We ran PBE calculations in the unnamed code on 8 crystals that contain ruthenium, and what you see in the table are the resulting maximum zone-centre phonon frequency without LO shift, mean nearest-neighbour distance and shear modulus.

```
crystal,"max. phonon at Γ, no LO shift (cm⁻¹)",mean nearest-neighbour distance (Å),shear modulus (GPa)
PtRu5 (P-6m2),260,2.64,154.4
GdPdRuSi2 (I-4m2),418,2.57,83.7
Ru6WMo (P-6m2),235,2.70,169.4
TaAlRu2 (P4/mmm),352,2.67,120.2
LiZn2Ru (Heusler),388,2.61,38.3
Al9Ru2 (P2_1/c),428,2.52,47.9
Al3CoRu2 (Pmmm),376,2.54,107.8
ZrNiRuSi2 (I-4m2),508,2.46,93.8
```

The shear modulus spans from 38.3 GPa for LiZn2Ru up to 169.4 GPa for Ru6WMo. There's a tendency here in the other direction. Where the maximum zone-centre phonon frequency without LO shift is higher, the shear modulus is usually lower. Not every crystal fits, though. ZrNiRuSi2 has a maximum zone-centre phonon frequency without LO shift of 508 cm⁻¹ against 388 cm⁻¹ for LiZn2Ru, but its shear modulus, at 93.8 GPa, is higher than the 38.3 GPa of LiZn2Ru.